The table lists the density and mean nearest-neighbour distance of 8 crystals that contain arsenic, calculated at the PET-OMat-S level with UPET 0.3.1. Unlike the other columns, the mean atomic mass is determined by the formula alone and not by the calculations.

```
crystal             density (g/cm³)  mean nearest-neighbour distance (Å)  mean atomic mass (u)
Ga4InAs5 (I-4)                 5.12                                2.511                    77
Ga6In6SbAs2P9 (Pm)             4.63                                2.469                    69
Nb4AsP3 (Cm)                   6.75                                2.558                    67
CaCo2As2 (I4/mmm)              6.19                                2.495                    62
GaAl3As4 (P3m1)                3.96                                2.482                    56
Al3SbAsN (P3m1)                3.94                                2.241                    49
Mg3As2 (P4_2/nmc)              3.04                                2.628                    45
Li4VAsO6 (C2)                  3.84                                1.961                    21
```

The highest density in the table, 6.75 g/cm³, belongs to Nb4AsP3, and the lowest, 3.04 g/cm³, to Mg3As2. With some exceptions, the crystals with a higher density also show a higher mean atomic mass. A counterexample is given by Nb4AsP3 and Ga4InAs5. With a density of 6.75 g/cm³, Nb4AsP3 exceeds Ga4InAs5 (5.12 g/cm³) in this respect, but its mean atomic mass, 67 u, is lower than the 77 u found for Ga4InAs5. The atoms of Ga4InAs5 are heavier on average than those of Nb4AsP3, yet Ga4InAs5 is less dense. The explanation lies in the space they occupy, since the volume per atom of 24.907 Å³ for Ga4InAs5 exceeds the 16.592 Å³ of Nb4AsP3.